### Density of states near the Fermi level, maximum atomic spin moment and change in volume per atom of chromium-doped crystals that contain oxygen

For 7 chromium-doped crystals that contain oxygen, the density of states near the Fermi level, maximum atomic spin moment and change in volume per atom were calculated with PBEsol, using VASP 6.6.1. The results are given in the following table.

```
crystal   crystal structure                      defect  DOS within 0.4 eV of the Fermi level (states/eV per atom)  max. spin moment of an atom (μB)  change in volume (%)
ZnCoO2                 R-3m  Cr-doped, cell of 28 atoms                                                       0.48                              2.76                 0.281
Fe3O4                 Fd-3m  Cr-doped, cell of 28 atoms                                                       0.48                              3.48                -0.187
TiVO4                  Cmmm  Cr-doped, cell of 24 atoms                                                       0.36                              2.49                -0.222
Ba2CoWO6              Fm-3m  Cr-doped, cell of 40 atoms                                                       0.23                              2.54                -0.617
TiIrO4              P-42_1m  Cr-doped, cell of 24 atoms                                                       0.40                              1.98                -1.309
IrO2               P4_2/mnm  Cr-doped, cell of 24 atoms                                                       0.45                              2.08                -1.344
IrWO4                  Cmmm  Cr-doped, cell of 24 atoms                                                       0.36                              2.33                -1.761
```

- A tendency was apparent for the maximum atomic spin moment to be larger in crystals whose change in volume per atom was larger.
- This did not hold for Cr-doped TiIrO4 and Cr-doped IrWO4. The change in volume per atom of Cr-doped TiIrO4, -1.309 %, exceeded that of Cr-doped IrWO4, -1.761 %, but the maximum atomic spin moment of Cr-doped TiIrO4 was smaller, at 1.98 μB against 2.33 μB.
- Of the crystals in the table, Cr-doped ZnCoO2 had the largest change in volume per atom, at 0.281 %, and Cr-doped IrWO4 the smallest, at -1.761 %.